### Computed electron affinity, band gap and ionisation energy of single layers

This table gives calculated values of the electron affinity, band gap and ionisation energy for 8 single layers. The calculations used HSE06 and were carried out in VASP 6.6.1. The crystal structures used in these calculations had previously been relaxed with r2SCAN.

```
crystal	electron affinity (eV)	band gap (eV)	ionisation energy (eV)
Ti2W2MoS10	6.04	0.46	6.504
B2SbN	4.11	0.90	5.008
Bi2Sb4Te3Se6	4.70	1.12	5.822
Hf3TiS8	5.15	1.68	6.827
Mo2SeS3	4.11	2.07	6.178
GaSe	3.40	2.91	6.303
GaS	3.48	3.29	6.768
CaMg2Cl6	2.09	7.10	9.198
```

The band gap ranges from 0.46 eV for Ti2W2MoS10 to 7.10 eV for CaMg2Cl6. As a rule, though with some deviations, the crystals whose electron affinity is larger are those whose band gap is smaller. Hf3TiS8 and B2SbN do not follow the tendency. The electron affinity is 5.15 eV for Hf3TiS8 and 4.11 eV for B2SbN, so larger for Hf3TiS8, while the band gap of Hf3TiS8 (1.68 eV) is larger than that of B2SbN (0.90 eV).